A table of volume per atom, linear thermal expansion coefficient at 300 K and longitudinal speed of sound for crystals that contain silicon

Below are 7 crystals that contain silicon. For each one the table gives the volume per atom, linear thermal expansion coefficient at 300 K and longitudinal speed of sound, as calculated with PET-OMAD-S in UPET 0.3.1.

| crystal | volume per atom (Å³) | linear thermal expansion at 300 K (×10⁻⁶/K) | longitudinal speed of sound (km/s) |
|---|---|---|---|
| TaPtSi (Pnma) | 14.91 | 9.3 | 4.521 |
| SiGe5 (I-4m2) | 22.23 | 5.5 | 5.055 |
| HfPdRuSi2 (I-4m2) | 15.12 | 8.9 | 5.655 |
| SiGe2C (P-4m2) | 16.27 | 5.1 | 6.469 |
| YScSi2O7 (C2) | 12.11 | 0.8 | 7.748 |
| HfSi2SnO8 (Cmmm) | 10.02 | 4.5 | 7.935 |
| MoSi3C4 (P3m1) | 10.91 | 1.6 | 9.066 |

Crystals with a higher longitudinal speed of sound tend to have a smaller volume per atom, though there are exceptions. Exceptions exist. For SiGe2C, the longitudinal speed of sound is 6.469 km/s and the volume per atom 16.27 Å³, for TaPtSi they are 4.521 km/s and 14.91 Å³, so the longitudinal speed of sound of SiGe2C is higher while its volume per atom is larger. The table spans volume per atom values from 10.02 Å³ for HfSi2SnO8 up to 22.23 Å³ for SiGe5.